**Computed density of states near the Fermi level, volume per atom and density across crystals of space group P4/mmm**

For this exercise we computed the density of states near the Fermi level, volume per atom and density of 12 crystals of space group P4/mmm with MS2, using VASP, and collected the results in the following table. Unlike the other columns, the mean atomic mass was not calculated but simply follows from the formula of each crystal.

```
crystal    mean atomic mass (u)  DOS within 0.2 eV of the Fermi level (states/eV per atom)  volume per atom (Å³)  density (g/cm³)
ZnPd                      85.90                                                        0.2                13.735           10.385
TaRuPb2O6                 79.24                                                        0.2                12.888           10.210
Hg2Pt                    198.75                                                        0.3                21.785           15.150
TaAl3Ni2                  63.21                                                        0.4                13.182            7.963
Al3Ni2Pt                  65.57                                                        0.4                12.537            8.685
NbAl3Ni2                  48.54                                                        0.4                13.281            6.069
TiAl3Ni2                  41.03                                                        0.5                13.074            5.212
Ti3Pd5                    84.46                                                        0.6                15.166            9.248
TaNbW2                   160.38                                                        0.6                16.506           16.135
TiRu2W                   108.46                                                        0.7                14.313           12.583
Ta2AlRu3                 115.35                                                        0.7                14.730           13.004
AlRu3Mo2                  87.02                                                        0.9                14.044           10.289
```

- On the whole, the volume per atom rises along with the mean atomic mass: where the mean atomic mass is higher, the volume per atom is usually larger too.
- Contrary to this tendency, TaRuPb2O6 has a higher mean atomic mass than NbAl3Ni2 (79.24 u against 48.54 u), while its volume per atom is smaller (12.888 Å³ against 13.281 Å³).
- The volume per atom is largest for Hg2Pt, at 21.785 Å³, and smallest for Al3Ni2Pt, at 12.537 Å³.